# Computed change in volume per atom, distance to the site's neighbours and substitution energy for a set of point defects in crystals that contain phosphorus

Calculated values (PBEsol, VASP) of the change in volume per atom, distance to the site's neighbours and substitution energy are tabulated for 13 point defects in crystals that contain phosphorus.

```json
[
  {"crystal": "GaInP2", "crystal structure": "Pm", "defect": "C-doped, cell of 24 atoms", "change in volume (%)": -3.9, "mean distance to neighbours (Å)": 2.11, "substitution energy (eV)": 2.8},
  {"crystal": "AlPO4", "crystal structure": "C222_1", "defect": "Si-doped, cell of 24 atoms", "change in volume (%)": -0.8, "mean distance to neighbours (Å)": 1.64, "substitution energy (eV)": 4.5},
  {"crystal": "Ga4In2As5P", "crystal structure": "Pmm2", "defect": "Al-doped, cell of 24 atoms", "change in volume (%)": 0.0, "mean distance to neighbours (Å)": 2.44, "substitution energy (eV)": -0.3},
  {"crystal": "InPd5P", "crystal structure": "P4/mmm", "defect": "S-doped, cell of 28 atoms", "change in volume (%)": 0.3, "mean distance to neighbours (Å)": 2.42, "substitution energy (eV)": 1.3},
  {"crystal": "Al4GaSb4P", "crystal structure": "R3m", "defect": "Ge-doped, cell of 40 atoms", "change in volume (%)": 0.4, "mean distance to neighbours (Å)": 2.63, "substitution energy (eV)": 1.2},
  {"crystal": "Al2Ga4As3P3", "crystal structure": "P3m1", "defect": "Si-doped, cell of 36 atoms", "change in volume (%)": 0.4, "mean distance to neighbours (Å)": 2.40, "substitution energy (eV)": 1.8},
  {"crystal": "AlP", "crystal structure": "wurtzite", "defect": "Se-doped, cell of 36 atoms", "change in volume (%)": 0.5, "mean distance to neighbours (Å)": 2.52, "substitution energy (eV)": 0.6},
  {"crystal": "LuPO4", "crystal structure": "I4_1/amd", "defect": "Y-doped, cell of 36 atoms", "change in volume (%)": 0.6, "mean distance to neighbours (Å)": 2.31, "substitution energy (eV)": -0.3},
  {"crystal": "Al6SbAsP4", "crystal structure": "Cm", "defect": "Se-doped, cell of 36 atoms", "change in volume (%)": 0.7, "mean distance to neighbours (Å)": 2.54, "substitution energy (eV)": 0.6},
  {"crystal": "WP", "crystal structure": "I4_1md", "defect": "Se-doped, cell of 36 atoms", "change in volume (%)": 0.8, "mean distance to neighbours (Å)": 2.53, "substitution energy (eV)": 1.9},
  {"crystal": "Al6AsP5", "crystal structure": "Cm", "defect": "Ge-doped, cell of 36 atoms", "change in volume (%)": 0.9, "mean distance to neighbours (Å)": 2.44, "substitution energy (eV)": 2.4},
  {"crystal": "AlGa2As2P", "crystal structure": "I-4m2", "defect": "Hg-doped, cell of 30 atoms", "change in volume (%)": 1.2, "mean distance to neighbours (Å)": 2.57, "substitution energy (eV)": 1.9},
  {"crystal": "NbP", "crystal structure": "I4_1md", "defect": "Sn-doped, cell of 36 atoms", "change in volume (%)": 1.7, "mean distance to neighbours (Å)": 2.67, "substitution energy (eV)": 3.3}
]
```

- The largest distance to the site's neighbours in the table is found for Sn-doped NbP (2.67 Å), the smallest for Si-doped AlPO4 (1.64 Å).
- Crystals with a larger distance to the site's neighbours mostly have a larger change in volume per atom as well.
- Against the tendency, the change in volume per atom of Ge-doped Al4GaSb4P is smaller than that of Ge-doped Al6AsP5 (0.4 % against 0.9 %), although Ge-doped Al4GaSb4P has the larger distance to the site's neighbours (2.63 Å against 2.44 Å).

Defect energies are given for neutral defects, with atoms exchanged with the pure elements.